### Electron affinity, ionisation energy and band gap across a set of films that contain tin

Here are 13 films that contain tin with their electron affinity, ionisation energy and band gap. Every value comes from an HSE06@PBE calculation in GPAW. The atoms sit where a prior PBE relaxation put them.

```
crystal               crystal structure                    film  electron affinity (eV)  ionisation energy (eV)  band gap (eV)
SnPbTe2(110)                     P4/mmm                  13.0 Å                    3.33                   4.407           1.07
SnPbTeS(11-20)                      R3m                   6.6 Å                    3.91                   4.697           0.79
Si3Sn(100)                         Fmm2         8.1 Å, H-capped                    3.29                   5.037           1.75
Ge2SnTe2Se(11-20)                  P3m1                   4.2 Å                    3.79                   5.043           1.25
SnC(110)                    zinc blende         5.4 Å, H-capped                    2.11                   5.175           3.06
Mg2SiSnN4(100)                      I-4                   4.7 Å                    3.51                   5.201           1.69
Mg2Zn3SnSe3S3(10-10)               P31m                  12.1 Å                    3.25                   5.412           2.16
Mg2ZnSnO4(001)                        –  9 Å, Sn at the surface                    2.53                   5.771           3.24
SnS2(110)                         I-42d                  10.9 Å                    4.80                   7.349           2.55
GeSnO4(001)                      P2_1/c                   5.1 Å                    6.12                   8.768           2.65
HfSnO4(100)                     P-42_1m                   7.3 Å                    5.14                   9.009           3.87
Rb2SnF6(10-10)                    P-3m1                  10.7 Å                    1.66                   9.297           7.64
SnCO4(100)                          I-4                   9.7 Å                    5.96                   9.695           3.74
```

The band gap spans from SnPbTeS(11-20), at 0.79 eV, to Rb2SnF6(10-10), at 7.64 eV. Sort by ionisation energy and the band gap mostly climbs along, though a few crystals step out of line. Compare Mg2Zn3SnSe3S3(10-10) and SnC(110). The ionisation energy of Mg2Zn3SnSe3S3(10-10) is higher (5.412 eV against 5.175 eV), but its band gap is smaller (2.16 eV against 3.06 eV). Averaged over the 3 crystals that contain tellurium, the band gap is 1.04 eV, against 3.23 eV for the rest.